# The net spin moment per atom and density of states near the Fermi level of crystals that contain bismuth

Calculations with RPBE in GPAW supplied the net spin moment per atom and density of states near the Fermi level for the 6 crystals that contain bismuth listed here. All structures entered the calculations already relaxed, the relaxation having been done with PBEsol. The column for mean atomic mass stands apart from the others, since it is obtained from the formula alone.

| crystal | mean atomic mass (u) | net moment per atom (μB) | DOS within 0.2 eV of the Fermi level (states/eV per atom) |
|---|---|---|---|
| BiFeO3 (R3m) | 63 | 0.66 | 0.55 |
| ScFe2BiO6 (R3) | 46 | 0.60 | 0.50 |
| FeBiSe3 (R3m) | 100 | 0.58 | 0.69 |
| InCo6BiN2 (P4/mmm) | 71 | 0.56 | 0.72 |
| FeBiS3 (R3m) | 72 | 0.54 | 0.62 |
| CoCuAgBi (P3m1) | 110 | 0.24 | 0.78 |

Crystals with a larger net spin moment per atom tend, on the whole, to have a lower density of states near the Fermi level. The trend fails for BiFeO3 against ScFe2BiO6: BiFeO3 leads in net spin moment per atom (0.66 μB against 0.60 μB), but its density of states near the Fermi level is higher (0.55 states/eV per atom against 0.50 states/eV per atom).